Crystals that contain aluminium: c-axis Drude plasma energy and mean nearest-neighbour distance

The table covers 18 crystals that contain aluminium. Each row gives c-axis Drude plasma energy and mean nearest-neighbour distance as calculated with PBEsol, using VASP.

```
crystal   structure  c-axis Drude plasma energy (eV)  mean nearest-neighbour distance (Å)
Al3In        I4/mmm                            12.53                               2.9256
BaMgAl3       I-4m2                             2.93                               2.8757
ZrAl3        I4/mmm                             4.38                               2.8201
NaAlGa       P4/nmm                             3.39                               2.8038
Hf2Al        I4/mcm                             4.51                               2.7852
SrAl4        I4/mmm                             2.75                               2.7804
TiAl2        I4/mmm                             4.35                               2.7795
Ti2Al2Cu        R3m                             1.43                               2.6867
Ti2Al      P6_3/mmc                             3.79                               2.6479
Al2CuPt3     P4/mmm                             4.30                               2.6061
Al2PtRh      P4/mmm                             4.35                               2.6059
Al2Cu3Ag       P3m1                             7.80                               2.5780
AlRu           P3m1                             3.20                               2.5716
AlCu2Ag         R3m                             7.31                               2.5699
Al2Cu2Pt        R3m                             5.29                               2.5581
Al2CuRh3     P4/mmm                             4.25                               2.5398
Al3Co2Ir      P-3m1                             4.15                               2.4648
AlNi          P-3m1                             5.14                               2.4014
```

Of all the crystals here, Al3In comes out with the highest c-axis Drude plasma energy (12.53 eV), while Ti2Al2Cu has the lowest (1.43 eV). The mean nearest-neighbour distance tells you little about the c-axis Drude plasma energy here. The two show no clear link in this table. Nearly the same mean nearest-neighbour distance, 2.5780 Å for Al2Cu3Ag and 2.5716 Å for AlRu, comes here with clearly different values of c-axis Drude plasma energy: 7.80 eV and 3.20 eV.